Crystals with the wurtzite structure: calculated lattice parameter a and band gap

For this exercise we take 8 crystals with the wurtzite structure and tabulate their lattice parameter a and band gap, values that were calculated with AM05 using SIESTA 5.4.2.

```
crystal  a (Å)  band gap (eV)
NbN       3.15          0.000
ZnO       3.24          1.006
CdO       3.66          0.000
SiGe      3.93          0.432
HgS       4.21          0.000
CuI       4.26          1.651
InAs      4.33          0.000
GaSb      4.35          0.000
```

Of all the crystals in the table, GaSb has the largest lattice parameter a, 4.35 Å, and NbN the smallest, 3.15 Å. In this set of crystals, knowing the band gap tells us little about the lattice parameter a.

It is usual for band gaps calculated with AM05 to fall below the measured values.